# Defect formation energy and gap between filled and empty levels of point defects in crystals that contain oxygen

The following data cover 14 point defects in crystals that contain oxygen. For each crystal they give the defect formation energy and gap between filled and empty levels, calculated with PBE in Quantum ESPRESSO.

| crystal | crystal structure | defect | defect formation energy (eV) | gap between filled and empty levels (eV) |
|---|---|---|---|---|
| MnSnO3 | R-3 | Sn vacancy, cell of 39 atoms | 1.451 | 0.000 |
| MgZn4O5 | R3m | Zn interstitial, cell of 31 atoms | 3.475 | 0.000 |
| NaSbO3 | Fd-3m | Na vacancy, cell of 39 atoms | 3.973 | 0.000 |
| MgCdSn2O6 | R3 | Mg vacancy, cell of 39 atoms | 8.880 | 0.000 |
| AlGaIn2O6 | P-6m2 | O vacancy (next to 1 Ga and 3 In), cell of 29 atoms | 4.199 | 0.330 |
| Ti2MnNiO6 | R3 | Ni-on-Mn antisite, cell of 40 atoms | 1.876 | 0.373 |
| NaLiNb2O6 | R3 | H interstitial, cell of 41 atoms | 1.284 | 0.487 |
| Ta3NbO10 | Amm2 | O vacancy (site 1 of 6), cell of 27 atoms | 6.122 | 0.745 |
| ZnGeO3 | R-3 | Ge interstitial, cell of 41 atoms | 5.543 | 0.798 |
| Zn3AlGaO6 | R3m | O vacancy (site 6 of 6), cell of 32 atoms | 4.261 | 1.538 |
| Ga2O3 | R-3c | O interstitial, cell of 41 atoms | 5.970 | 1.808 |
| MgGaInO4 | R3m | In-on-Ga antisite, cell of 28 atoms | 1.239 | 1.889 |
| AlGaO3 | Cm | O vacancy (site 2 of 6), cell of 29 atoms | 6.192 | 2.064 |
| SiO2 | P3_121 | O vacancy, cell of 26 atoms | 1.136 | 5.480 |

Of the crystals listed, the Mg vacancy in MgCdSn2O6 has the highest defect formation energy, at 8.880 eV. The lowest defect formation energy belongs to the O vacancy in SiO2, at 1.136 eV. Within this table, the gap between filled and empty levels and the defect formation energy show no evident correlation. All defects considered here carry no charge. Atoms are exchanged with the pure elements in computing their energies.